Mean nearest-neighbour distance and static permittivity in crystals that contain oxygen

This table covers 10 crystals that contain oxygen. Its columns hold the mean nearest-neighbour distance and static permittivity, which we obtain from r2SCAN calculations in the unnamed code.

```
crystal,mean nearest-neighbour distance (Å),static relative permittivity
GaHO2 (Pmn2_1),1.38,11.87
SrZn2O3 (Immm),2.10,21.43
Y2Si2O7 (C2/m),1.74,8.68
Th2SiGeO8 (I-4m2),1.81,13.32
BaBiAsO6 (P312),1.98,11.60
HfTi3O8 (C222),1.94,94.47
CaZnC2O6 (R-3),1.48,9.30
Hf3SnO8 (Immm),2.07,21.57
BaTe2O6 (Cmcm),2.01,26.94
Sr2ZrTiO6 (Fm-3m),2.14,176.84
```

The mean nearest-neighbour distance and the static permittivity mostly go up together in this table. The tendency fails for SrZn2O3 against HfTi3O8: the mean nearest-neighbour distance of SrZn2O3 is larger (2.10 Å versus 1.94 Å), and still its static permittivity is lower (21.43 versus 94.47). We find a further counterexample in Y2Si2O7 and GaHO2. The mean nearest-neighbour distance of Y2Si2O7 is larger (1.74 Å compared with 1.38 Å), but the static permittivity of Y2Si2O7 is lower than that of GaHO2, at 8.68 against 11.87. We cannot tell from such calculations whether every crystal here can be made. A few of them exist only on paper.